This covers 9 point defects in crystals that contain arsenic. The maximum shift of a host atom, density of states near the Fermi level and defect formation energy in the table were all obtained from PBEsol calculations in the unnamed plane-wave code.

| crystal | crystal structure | defect | max. shift of a host atom (Å) | DOS within 0.4 eV of the Fermi level (states/eV per atom) | defect formation energy (eV) |
|---|---|---|---|---|---|
| In2AsN | R3m | As vacancy, cell of 51 atoms | 0.5 | 0.168 | -0.199 |
| NbMo3As4 | Pm | As-on-Mo antisite (site 2 of 3), −1% biaxial strain in the (001) plane, cell of 32 atoms | 0.2 | 0.537 | 2.070 |
| Nb8As3P5 | Cm | As interstitial, cell of 33 atoms | 1.9 | 0.390 | 3.957 |
| Hf2AsP | P6_3/mmc | As-on-P antisite, cell of 32 atoms | 0.1 | 0.241 | 0.897 |
| Ti4As3 | I-43d | As interstitial, cell of 29 atoms | 0.8 | 0.737 | 4.736 |
| HfMoAs2 | Imm2 | Mo-on-As antisite (next to 2 Hf and 4 Mo), cell of 36 atoms | 0.2 | 0.342 | 3.104 |
| RbCd4As3 | R-3m | Cd vacancy (3-fold site), cell of 31 atoms | 0.3 | 0.234 | 1.843 |
| AlB2AsP2 | Cm | Al vacancy, +3% biaxial strain in the (10-10) plane, cell of 23 atoms | 0.5 | 0.159 | -0.776 |
| SrNiAgAs2 | I-4m2 | As vacancy, +2% biaxial strain in the (001) plane, cell of 24 atoms | 0.9 | 0.508 | 0.543 |

Broadly, the crystals with a higher density of states near the Fermi level are the ones with a higher defect formation energy, though there are exceptions. One exception is the As-on-Mo antisite in NbMo3As4 compared with the As interstitial in Nb8As3P5: the density of states near the Fermi level of the As-on-Mo antisite in NbMo3As4 is higher (0.537 states/eV per atom against 0.390 states/eV per atom), but its defect formation energy is lower, at 2.070 eV against 3.957 eV. Of all the crystals listed, the As interstitial in Ti4As3 has the highest density of states near the Fermi level and the Al vacancy in AlB2AsP2 the lowest density of states near the Fermi level: 0.737 states/eV per atom and 0.159 states/eV per atom, respectively.